## Record of density and mean nearest-neighbour distance for elemental crystals

The table below lists the density and mean nearest-neighbour distance of 10 elemental crystals, all calculated with SevenNet-0 in SevenNet 0.13.0.

| crystal | structure | density (g/cm³) | mean nearest-neighbour distance (Å) |
|---|---|---|---|
| Re | P6_3/mmc | 20.5 | 2.76 |
| W | fcc | 18.5 | 2.86 |
| Pd | Fd-3m | 11.2 | 2.71 |
| Fe | fcc | 8.7 | 2.47 |
| Nb | Fddd | 8.4 | 2.71 |
| Nb | fcc | 8.2 | 2.99 |
| Sn | Cmce | 7.0 | 3.28 |
| In | fcc | 6.9 | 3.39 |
| Zr | bcc | 6.6 | 3.11 |
| C | P6_3/mmc | 3.5 | 1.55 |

The mean nearest-neighbour distance ranged from 1.55 Å for C up to 3.39 Å for In. In this table, knowing the mean nearest-neighbour distance of a crystal said little about its density. Although the mean nearest-neighbour distance was almost equal for Re and Nb (Fddd) (2.76 Å, 2.71 Å), the density was 20.5 g/cm³ for Re and 8.4 g/cm³ for Nb (Fddd).